The lattice parameter c and mean nearest-neighbour distance tabulated here were calculated for 13 crystals of space group P4mm that contain selenium. The calculations used r2SCAN and were run in GPAW.

```
crystal	c (Å)	mean nearest-neighbour distance (Å)
Li2Cu2TeSe	6.4987	2.628
Cu2Ag2TeSe	6.2537	2.687
Rb2Cu2TeSe	7.9197	2.916
TiPbSe3	5.9364	2.525
SrHfSb2Se2	9.0918	2.874
K2Cu2TeSe	7.5787	2.864
LiBiSe2	5.9780	2.690
NaGaTeSe	8.2473	2.993
Na2Cu2TeSe	6.9796	2.740
GaAgTeSe	7.9445	2.857
K2Ag2TeSe	7.8067	3.040
GaTlTeSe	9.0630	3.065
Cu3Se2	5.7314	2.447
```

In terms of mean nearest-neighbour distance, GaTlTeSe (3.065 Å) and Cu3Se2 (2.447 Å) mark the two ends of the range. On balance, a larger mean nearest-neighbour distance goes with a larger lattice parameter c in this set. One departure from the trend involves K2Ag2TeSe and SrHfSb2Se2. The mean nearest-neighbour distance is 3.040 Å for K2Ag2TeSe and 2.874 Å for SrHfSb2Se2, whereas the lattice parameter c is 7.8067 Å and 9.0918 Å respectively, so the lattice parameter c of K2Ag2TeSe is smaller despite its larger mean nearest-neighbour distance. Likewise, LiBiSe2 has a larger mean nearest-neighbour distance than Li2Cu2TeSe (2.690 Å and 2.628 Å respectively), whereas its lattice parameter c, at 5.9780 Å, is smaller than that of Li2Cu2TeSe, at 6.4987 Å. Moving down the group within the series Li2Cu2TeSe 2.628 Å, Na2Cu2TeSe 2.740 Å, K2Cu2TeSe 2.864 Å, Rb2Cu2TeSe 2.916 Å, the mean nearest-neighbour distance goes up each time.